All values of mean nearest-neighbour distance and surface energy in the table refer to 14 films that contain magnesium and were computed with UPET at the PET-MAD-S 1.6 level.

```
crystal,crystal structure,film,mean nearest-neighbour distance (Å),surface energy (J/m²)
MgZn3O4(11-20),P3m1,6.6 Å,1.899,1.25
Sr2MgB2O6(100),C2/m,3.9 Å,1.652,1.17
MgAu(110),CsCl type,4.7 Å,2.769,0.97
YMg2(10-10),P6_3/mmc,5.2 Å,3.099,0.97
MgZnF4(100),Cmmm,9.7 Å,1.969,0.65
Mg5Se2S3(010),Cm,6.1 Å,2.415,0.65
MgIn(110),P4/mmm,9.1 Å,3.135,0.62
SrMg2(10-10),P6_3/mmc,5.6 Å,3.232,0.57
MgHgS2(11-20),R3m,6.1 Å,2.419,0.48
MgZn2CdS4(11-20),P3m1,7.8 Å,2.323,0.47
Mg3Zn3Se5S(010),Cm,18.5 Å,2.437,0.47
MgV2O6(010),C2/m,5.2 Å,1.718,0.46
Mg2Sb3(11-20),P-3m1,4.8 Å,2.814,0.37
MgZnHgTe3(11-20),P3m1,4.5 Å,2.664,0.24
```

Of all entries, MgZn3O4(11-20) shows the highest surface energy, 1.25 J/m², and MgZnHgTe3(11-20) the lowest, 0.24 J/m². Comparing the surface energy with the mean nearest-neighbour distance, we find no clear trend in this table. The 3 crystals that contain oxygen have a mean surface energy of 0.96 J/m², while the remaining ones average 0.59 J/m².